For this report, the change in volume per atom and distance to the site's neighbours of 14 nickel-doped crystals were calculated with PBE using the unnamed code, and the results are collected in the following table.

\begin{tabular}{lrrrr}
\hline
crystal & crystal structure & defect & change in volume (\%) & mean distance to neighbours (Å) \\
\hline
MnSe & rock salt & Ni-doped, cell of 28 atoms & -1.63 & 2.60 \\
CrFeO3 & R-3 & Ni-doped, cell of 40 atoms & -0.62 & 2.00 \\
AlRh & CsCl type & Ni-doped, cell of 32 atoms & -0.47 & 2.57 \\
Ag & fcc & Ni-doped, cell of 27 atoms & -1.58 & 2.87 \\
InAg3O2 & R-3m & Ni-doped, cell of 24 atoms & -5.16 & 1.79 \\
NaLiTaNbO6 & R3 & Ni-doped, cell of 40 atoms & 0.07 & 2.20 \\
Pd2SiGe & Pmc2\_1 & Ni-doped, cell of 32 atoms & -0.95 & 2.65 \\
ZrSi2 & Fddd & Ni-doped, cell of 36 atoms & -0.03 & 2.95 \\
Cd2AgCCl & P4mm & Ni-doped, cell of 30 atoms & -1.15 & 1.90 \\
Al4CoCu2Ir & Cmm2 & Ni-doped, cell of 32 atoms & 0.39 & 2.76 \\
SrMn2O4 & I4\_1/a & Ni-doped, cell of 28 atoms & -0.50 & 1.85 \\
Co3IrSi4 & R3 & Ni-doped, cell of 32 atoms & -1.32 & 2.56 \\
Zn2Al5 & C2/m & Ni-doped, cell of 35 atoms & -1.67 & 2.75 \\
Ag3Au3Sn2 & Amm2 & Ni-doped, cell of 32 atoms & -1.22 & 2.95 \\
\hline
\end{tabular}

In this table, the distance to the site's neighbours and the change in volume per atom do not seem to be related in any clear way. A mean change in volume per atom of -2.28 % is found for the 4 crystals that contain silver, against -0.67 % for all the others. The change in volume per atom ranges from -5.16 % for Ni-doped InAg3O2, which has the smallest change in volume per atom, up to 0.39 % for Ni-doped Al4CoCu2Ir, which has the largest change in volume per atom.